Below are the maximum zone-centre phonon frequency without LO shift, longitudinal speed of sound, Poisson's ratio and bulk modulus of 19 crystals of three elements, each calculated with PET-OMAD-S using UPET.

| crystal | max. phonon at Γ, no LO shift (cm⁻¹) | longitudinal speed of sound (km/s) | Poisson's ratio | bulk modulus (GPa) |
|---|---|---|---|---|
| V3Ga3N8 (P-6) | 917 | 6.96 | 0.38 | 157.15 |
| RbW2O6 (Fm-3m) | 912 | 7.17 | 0.25 | 221.55 |
| Sr6HfO8 (Fm-3m) | 567 | 5.64 | 0.23 | 92.68 |
| RuMoSi (half-Heusler) | 309 | 6.43 | 0.35 | 224.57 |
| ZrHfN2 (Pmmn) | 639 | 6.38 | 0.24 | 234.83 |
| K2AuSb (Cmcm) | 181 | 2.35 | 0.30 | 17.28 |
| GaInPt (half-Heusler) | 160 | 3.54 | 0.40 | 105.29 |
| PbClF (P4/nmm) | 281 | 3.32 | 0.34 | 54.06 |
| Mg4CdS5 (I-4m2) | 398 | 5.45 | 0.36 | 56.69 |
| Ca2ZnH6 (I4/mmm) | 1391 | 5.81 | 0.22 | 51.36 |
| KLi2Sb (Heusler) | 248 | 3.76 | 0.26 | 25.76 |
| RbKH2 (R-3m) | 656 | 3.27 | 0.20 | 11.71 |
| Sr3PbO (Pm-3m) | 241 | 3.91 | 0.17 | 43.61 |
| WMoO6 (Fm-3m) | 1001 | 8.20 | 0.27 | 223.51 |
| ZrTi2C3 (Immm) | 661 | 8.81 | 0.24 | 241.33 |
| Li2AlRh (F-43m) | 442 | 5.46 | 0.30 | 84.64 |
| VWC2 (P-6m2) | 781 | 6.70 | 0.32 | 276.03 |
| TiCu6Mo (Pmm2) | 274 | 5.35 | 0.32 | 162.62 |
| Ti2VC3 (P-3m1) | 687 | 9.34 | 0.23 | 250.14 |

For bulk modulus, the range runs from 11.71 GPa for RbKH2 up to 276.03 GPa for VWC2. Where the longitudinal speed of sound is higher, the bulk modulus is usually higher too. I note an exception in Ca2ZnH6 and GaInPt. The longitudinal speed of sound is 5.81 km/s for Ca2ZnH6 and 3.54 km/s for GaInPt, and the bulk modulus is 51.36 GPa and 105.29 GPa, so the bulk modulus of Ca2ZnH6 is lower.